**Crystals of space group P4/nmm that contain germanium and their lattice parameter a and electron mean free path at 300 K**

This table lists lattice parameter a and electron mean free path at 300 K for 10 crystals of space group P4/nmm that contain germanium, all calculated with PBEsol in the unnamed plane-wave code.

```
crystal,a (Å),electron mean free path at 300 K (nm)
NiPtGe,3.62,26
NiPdGe,3.58,25
NbGeSb,3.70,13
NaZnGe,3.98,10
ZrCuGe2,3.77,7
ZrCoGe2,3.77,7
ZrNiGe2,3.78,6
ZrPtGe2,3.86,5
ZrTiGe,3.82,4
YTiGe,4.01,3
```

Crystals with a larger lattice parameter a mostly have a shorter electron mean free path at 300 K. NaZnGe and ZrNiGe2 don't follow the trend. The lattice parameter a of NaZnGe is 3.98 Å, that of ZrNiGe2 3.78 Å, yet NaZnGe has the longer electron mean free path at 300 K: 10 nm against 6 nm.

NiPtGe has the longest electron mean free path at 300 K here, 26 nm. At the other end is YTiGe, with 3 nm. Of the crystals listed, 3 contain nickel. Their electron mean free path at 300 K averages 19 nm, against 7 nm for the remaining ones.